Computed lattice parameter a and density, crystals of the Cu3Au type

Calculated lattice parameter a and density for 10 crystals of the Cu3Au type are tabulated here. Method: PBE, program: VASP. The mean atomic mass is not a calculated result. It follows from the formula.

| crystal | a (Å) | density (g/cm³) | mean atomic mass (u) |
|---|---|---|---|
| BaAl3 | 4.68 | 3.54 | 54.57 |
| Ta3Ag | 4.16 | 15.01 | 162.68 |
| Cs3Ga | 6.47 | 2.87 | 117.11 |
| SbS3 | 4.24 | 4.76 | 54.48 |
| Y3B | 4.52 | 5.00 | 69.38 |
| HfRh3 | 3.94 | 13.23 | 121.81 |
| NiSe3 | 4.20 | 6.63 | 73.90 |
| Mg3Cl | 4.64 | 1.78 | 27.09 |
| Ag3Os | 4.07 | 12.68 | 128.46 |
| Ru3Bi | 4.03 | 12.98 | 128.05 |

The lattice parameter a tends to fall as the density rises, with some exceptions. The comparison between Ta3Ag and Ru3Bi breaks the pattern. The density is 15.01 g/cm³ for Ta3Ag and 12.98 g/cm³ for Ru3Bi, but the lattice parameter a of Ta3Ag, 4.16 Å, is larger than the 4.03 Å found for Ru3Bi. The lattice parameter a spans 3.94 Å (HfRh3) to 6.47 Å (Cs3Ga).